## Calculated elastic constant C33, minimum optical phonon frequency and elastic constant C11 of crystals that contain titanium

The table below lists the elastic constant C33, minimum optical phonon frequency and elastic constant C11 of 13 crystals that contain titanium, calculated with PET-OMat-S in UPET.

| crystal | structure | C33 (GPa) | min. optical phonon at Γ (cm⁻¹) | C11 (GPa) |
|---|---|---|---|---|
| ZrTiRuN3 | P3m1 | 263.83 | 73.31 | 455 |
| Ti3Fe6Sn2C | P-3m1 | 328.75 | -292.89 | 239 |
| ZrTiS2 | P4mm | 100.29 | 29.61 | 178 |
| TiTaNb4N6 | P3m1 | 350.10 | 71.57 | 354 |
| Ti3Mo2C2N3 | R3m | 405.15 | 78.81 | 444 |
| Ti2FeRuO6 | R3 | 195.12 | 86.88 | 133 |
| Ti5Al10Mo | P4mm | 190.05 | 88.22 | 164 |
| TiAlN2 | P4/mmm | 357.45 | 255.65 | 480 |
| Y2TiGe2 | P4/mbm | 139.62 | 76.33 | 149 |
| TiNbAl2 | R-3m | 237.83 | 59.67 | 158 |
| Ti6NbCrC4 | P-6m2 | 289.81 | 31.57 | 310 |
| TiCrSe2 | P-3m1 | 131.00 | 158.85 | 115 |
| Y3Ti3Al2C2 | P4mm | 172.46 | 80.07 | 183 |

Within this set, knowing the elastic constant C11 of a crystal says little about its minimum optical phonon frequency. The 4 crystals that contain carbon have a mean minimum optical phonon frequency of -25.61 cm⁻¹, compared with 100.01 cm⁻¹ for the rest. Of the crystals listed, TiAlN2 has the highest minimum optical phonon frequency (255.65 cm⁻¹) and Ti3Fe6Sn2C the lowest (-292.89 cm⁻¹). In the table of phonon frequencies, negative entries stand for imaginary frequencies. Any such entry means that the structure is not stable as given.